The table lists volume per atom and density for 10 crystals that contain aluminium, calculated with MACE-MPA-0 in MACE. The mean atomic mass is not calculated but follows from the formula.

```
crystal             volume per atom (Å³)  mean atomic mass (u)  density (g/cm³)
VAlO3 (R-3)                         9.64                  25.2              4.3
ZnAlGaO4 (R3m)                     10.69                  32.3              5.0
YSc3AlN5 (Imm2)                    11.63                  32.1              4.6
Al3NiRu2 (P-3m1)                   13.09                  57.0              7.2
Al3Cu4PtRu4 (Cm)                   13.37                  77.9              9.7
TiAlW (P-6m2)                      15.77                  86.2              9.1
Ti3Al5 (Pmmm)                      15.95                  34.8              3.6
Al6AgAu (P4/mmm)                   16.45                  58.3              5.9
Al3In2As3P2 (Imm2)                 24.33                  59.7              4.1
Al3InSb4 (P-43m)                   31.32                  85.4              4.5
```

Where the volume per atom is larger, the mean atomic mass is mostly higher as well. The trend does not hold for Al3In2As3P2 and TiAlW. Al3In2As3P2 has the larger volume per atom, 24.33 Å³ against 15.77 Å³, but its mean atomic mass is lower, 59.7 u against 86.2 u. Ti3Al5 and Al3Cu4PtRu4 also depart from the tendency: the volume per atom of Ti3Al5 is larger (15.95 Å³ against 13.37 Å³), but its mean atomic mass is lower (34.8 u against 77.9 u).